**Table of densities of states near the Fermi level for crystals of space group P6_3/mmc**

I calculated the densities of states near the Fermi level of 10 crystals of space group P6_3/mmc with LDA, using Quantum ESPRESSO 7.5, and collected the results in the following table. All crystals had first been relaxed with PBE, and these structures were then used for the calculations. The mean atomic mass followed from the formula and was therefore not one of the calculated results.

```
crystal	mean atomic mass (u)	DOS within 0.2 eV of the Fermi level (states/eV per atom)
InAu2	169.59	0.297
BaCu	100.44	0.652
HfC	95.25	0.089
Pd2Ge	95.16	0.578
InCu2	80.64	0.204
TiAs	61.39	0.472
CsCuCl3	60.56	0.889
NiSi	43.39	0.505
TiC	29.94	0.127
Al	26.98	0.415
```

Of all the crystals in the table, CsCuCl3 had the highest density of states near the Fermi level (0.889 states/eV per atom), and HfC had the lowest density of states near the Fermi level (0.089 states/eV per atom). Across the table, the density of states near the Fermi level did not follow the mean atomic mass in any clear way. The 3 crystals that contain copper had a mean density of states near the Fermi level of 0.582 states/eV per atom, while the mean for the remaining crystals was 0.355 states/eV per atom.